### Calculated volume per atom and density of crystals with the wurtzite structure

The data cover 7 crystals with the wurtzite structure. Their volume per atom and density were computed in the unnamed code at the PBEsol+SOC level. No calculation was needed for the mean atomic mass. The formula determines it.

| crystal | mean atomic mass (u) | volume per atom (Å³) | density (g/cm³) |
|---|---|---|---|
| AlN | 20 | 10.5 | 3.25 |
| GaN | 42 | 11.4 | 6.11 |
| ZnO | 41 | 11.8 | 5.74 |
| ZnS | 49 | 19.2 | 4.21 |
| CdS | 72 | 24.7 | 4.86 |
| CdSe | 96 | 28.1 | 5.65 |
| MgTe | 76 | 33.4 | 3.78 |

MgTe has the largest volume per atom, with 33.4 Å³. AlN has the smallest, with 10.5 Å³. A higher mean atomic mass tends to go with a larger volume per atom. The rule does not hold for every pair. GaN and ZnO go against this tendency. GaN has the higher mean atomic mass of the two (42 u against 41 u). Yet its volume per atom is smaller (11.4 Å³ against 11.8 Å³).